Calculated values only: formation energy and elastic constant C11 of 10 crystals that contain zinc, obtained with SevenNet 0.13.0 at the SevenNet-0+D3(BJ) level.

```
crystal         structure  formation energy (eV/atom)  C11 (GPa)
MgZnSi2O6              R3                       -2.55        388
Mg4ZnCdO6           P-3m1                       -2.31        256
Zn2GeSnO6              R3                       -1.64        292
ZnO              wurtzite                       -1.48        189
ZnO           zinc blende                       -1.47        155
ZnSnO2               I4mm                       -1.29        105
Zn2PbO4            spinel                       -1.18        153
Mg2Zn3Cd2Te7          R3m                       -0.50         62
ZnBeCdTe3            P3m1                       -0.31         64
ZnCdHgTe3            P3m1                       -0.28         54
```

- The elastic constant C11 ranges from 54 GPa for ZnCdHgTe3 to 388 GPa for MgZnSi2O6.
- Sorting by elastic constant C11 puts the crystals roughly, but not strictly, in order of falling formation energy.
- Zn2GeSnO6 and Mg4ZnCdO6 go against this: Zn2GeSnO6 has the higher elastic constant C11 (292 GPa against 256 GPa), yet its formation energy is higher, -1.64 eV/atom against -2.31 eV/atom.
- Averaged over the 7 crystals that contain oxygen, the elastic constant C11 is 220 GPa, against 60 GPa for the rest.